Crystals that contain yttrium: minimum optical phonon frequency, elastic constant C44 and elastic constant C33

Here we have 11 crystals that contain yttrium, and for each one the minimum optical phonon frequency, elastic constant C44 and elastic constant C33 were calculated with PBEsol, using the unnamed plane-wave code.

```
crystal    structure  min. optical phonon at Γ (cm⁻¹)  C44 (GPa)  C33 (GPa)
YSc2InP4      I4/mmm                               17       39.6     181.93
YSc2In2N5        R3m                               79       87.5     349.66
Y2ScGaN4         R3m                               77       85.3     360.92
YCdPd          P-62m                               69       35.1      96.68
SmY        NiAs type                               38       16.8      62.99
Y2Sc2O        P4/mmm                              129       60.6     152.82
YGaN2           R-3m                               90       62.3     344.98
YSc4N5        I4/mmm                               92      155.2     405.41
GdYN2          P-6m2                              -87       91.8     287.31
YTiSn         P4/nmm                               84       39.4     160.02
YScN2         P4/mmm                             -147      141.6     380.33
```

The elastic constant C44 and the elastic constant C33 go the same way on the whole, in that the higher the one, the higher the other, as a rule rather than without fail. The tendency does not hold for every pair. GdYN2 has the higher elastic constant C44 (91.8 GPa against 85.3 GPa for Y2ScGaN4), yet its elastic constant C33 of 287.31 GPa is lower than that of Y2ScGaN4, at 360.92 GPa. Of the crystals here, 6 contain nitrogen. Their mean elastic constant C33 is 354.77 GPa, against 130.89 GPa for the others. YSc4N5 comes out with the highest elastic constant C33 in the table, 405.41 GPa, while SmY has the lowest, 62.99 GPa.

One thing to watch in this table is how imaginary frequencies are written. They show up as negative numbers, and any negative entry tells us the structure isn't stable in this form.